# Calculated elastic constant C13, elastic constant C33 and transverse speed of sound of crystals that contain gallium

The table below lists the elastic constant C13, elastic constant C33 and transverse speed of sound of 12 crystals that contain gallium. All values were calculated with PET-MAD-S 1.6 in UPET 0.3.1.

\begin{tabular}{lrrrr}
\hline
crystal & structure & C13 (GPa) & C33 (GPa) & transverse speed of sound (km/s) \\
\hline
AlGa5As2N4 & P3m1 & 79 & 259.95 & 3.254 \\
GaInSb2 & R-3m & 46 & 68.98 & 1.823 \\
Ga2InAs3 & I-4m2 & 44 & 93.52 & 2.537 \\
GaInS3 & R3c & 40 & 115.07 & 1.761 \\
GaIn2AsP2 & P3m1 & 34 & 126.02 & 2.596 \\
SrAl2GaSi & P-3m1 & 32 & 92.88 & 2.572 \\
Al2Ga2InAs5 & R3m & 31 & 132.22 & 2.778 \\
Al2Ga2InSb5 & R3m & 26 & 94.67 & 2.248 \\
Ga4Sb2AsP & P3m1 & 26 & 133.46 & 2.620 \\
GaAs & wurtzite & 26 & 142.45 & 2.768 \\
Al2GaInSb4 & P3m1 & 24 & 100.95 & 2.294 \\
GaInBi2 & P3m1 & 19 & 74.82 & 1.585 \\
\hline
\end{tabular}

The transverse speed of sound was highest for AlGa5As2N4, at 3.254 km/s, and lowest for GaInBi2, at 1.585 km/s. Crystals with a higher transverse speed of sound generally also had a higher elastic constant C33. A comparison of SrAl2GaSi and GaInS3 gave a contrary result: SrAl2GaSi had a higher transverse speed of sound (2.572 km/s, against 1.761 km/s for GaInS3), but its elastic constant C33 was lower (92.88 GPa, against 115.07 GPa). Averaged over the 6 crystals that contain arsenic, the transverse speed of sound was 2.759 km/s, compared with 2.047 km/s for the remaining crystals.